Volume per atom and band gap of crystals of space group P222_1

This table covers volume per atom and band gap for 10 crystals of space group P222_1. The numbers come from calculations. They were run in VASP 6.6.1 with PBEsol. The mean atomic mass is known from the formula alone. The calculations do not produce it.

| crystal | volume per atom (Å³) | band gap (eV) | mean atomic mass (u) |
|---|---|---|---|
| Sc2CuAgS4 | 21.655 | 1.25 | 48.7 |
| Al2AgAuS4 | 20.530 | 1.21 | 60.9 |
| PC2N | 7.511 | 0.00 | 17.3 |
| ScInAu2S4 | 22.828 | 1.08 | 85.2 |
| In4Sb2AsP | 30.589 | 0.00 | 101.1 |
| GeSnS4 | 25.423 | 2.06 | 53.3 |
| AlGaCu2Se4 | 21.431 | 0.50 | 67.5 |
| In2AgAuS4 | 23.707 | 0.00 | 82.8 |
| Ga2AgAuS4 | 20.802 | 0.39 | 71.6 |
| Mg4HfTiO8 | 11.157 | 3.60 | 32.3 |

The mean atomic mass and the volume per atom tend to rise together. A higher mean atomic mass usually comes with a larger volume per atom. Some crystals may not follow. Ga2AgAuS4 and GeSnS4 break this trend. Ga2AgAuS4 has the higher mean atomic mass of the two, 71.6 u against 53.3 u. Yet its volume per atom is smaller: 20.802 Å³ against 25.423 Å³. Among these crystals, In4Sb2AsP has the largest volume per atom. PC2N has the smallest one. A calculated result says nothing about synthesis. Some of these crystals have only been predicted.